**A look at lattice parameter a, formation energy and band gap in crystals of space group R3m that contain phosphorus**

None of the numbers below were measured. The lattice parameter a, formation energy and band gap of these 6 crystals of space group R3m that contain phosphorus were calculated with rSCAN in VASP 6.6.1.

| crystal | a (Å) | formation energy (eV/atom) | band gap (eV) |
|---|---|---|---|
| In2AsP | 4.24 | −0.37 | 0.447 |
| Al2GaInP4 | 3.94 | −0.58 | 1.529 |
| Al3B2As3P2 | 3.70 | −0.27 | 0.759 |
| Al3Ga2As3P2 | 3.95 | −0.60 | 1.575 |
| Al3In2As3P2 | 4.07 | −0.53 | 1.246 |
| Al3GaAs2P2 | 3.94 | −0.65 | 1.591 |

Here band gap and formation energy pull in opposite directions. Where the band gap is larger, the formation energy is usually lower. The trend does not hold for Al3B2As3P2 and In2AsP. With 0.759 eV against 0.447 eV, Al3B2As3P2 is the one whose band gap is larger, but its formation energy is higher (−0.27 eV/atom against −0.37 eV/atom).

Al3B2As3P2 has the highest formation energy in the table, at −0.27 eV/atom, and Al3GaAs2P2 the lowest, at −0.65 eV/atom. Among the 3 crystals that contain gallium, the mean formation energy is −0.61 eV/atom. The remaining crystals average −0.39 eV/atom. These calculations say nothing about whether each crystal can be made in practice. Some of them exist only on paper.